The minimum direct gap, formation energy and mean nearest-neighbour distance of 13 crystals of four elements were calculated with SIESTA at the PBE level and are collected in the table. The mean atomic mass column is derived from the formula and is not a result of the runs.

| crystal | minimum direct gap (eV) | formation energy (eV/atom) | mean atomic mass (u) | mean nearest-neighbour distance (Å) |
|---|---|---|---|---|
| Li2SnPbI6 (P4/m) | 1.131 | -0.8519 | 110.1 | 3.2255 |
| BaSrIN (R3m) | 1.796 | -1.3752 | 91.5 | 2.9285 |
| Zn4Te2SeS (R3m) | 0.512 | -0.5146 | 78.5 | 2.4877 |
| LaLuTa2O8 (P2) | 4.127 | -3.2468 | 67.0 | 2.0025 |
| MgCdSeS (Pmm2) | 1.623 | -1.0001 | 61.9 | 2.5523 |
| RbKTa2O6 (Amm2) | 2.104 | -2.7166 | 58.2 | 2.1451 |
| Mg4Te2SeS (R3m) | 1.655 | -1.0941 | 57.9 | 2.6302 |
| KLaSn2O6 (I-42m) | 1.073 | -2.1455 | 51.1 | 2.2043 |
| ScGaInN3 (P3m1) | 1.446 | -0.6742 | 45.3 | 2.2378 |
| AlInAsN3 (P2_1) | 1.369 | -0.1995 | 43.1 | 1.9395 |
| SrHfAl2O6 (P4/mmm) | 2.712 | -2.9790 | 41.6 | 1.9977 |
| Sr2ZrTiO6 (Amm2) | 2.390 | -3.3235 | 41.0 | 2.1545 |
| HfSi2SnO8 (Pmmm) | 1.386 | -2.3475 | 40.1 | 1.9119 |

Crystals with a higher formation energy tend to have a smaller minimum direct gap. Compare ScGaInN3 and KLaSn2O6: -0.6742 eV/atom against -2.1455 eV/atom for the formation energy, but 1.446 eV against 1.073 eV for the minimum direct gap, so the minimum direct gap of ScGaInN3 is larger despite its higher formation energy.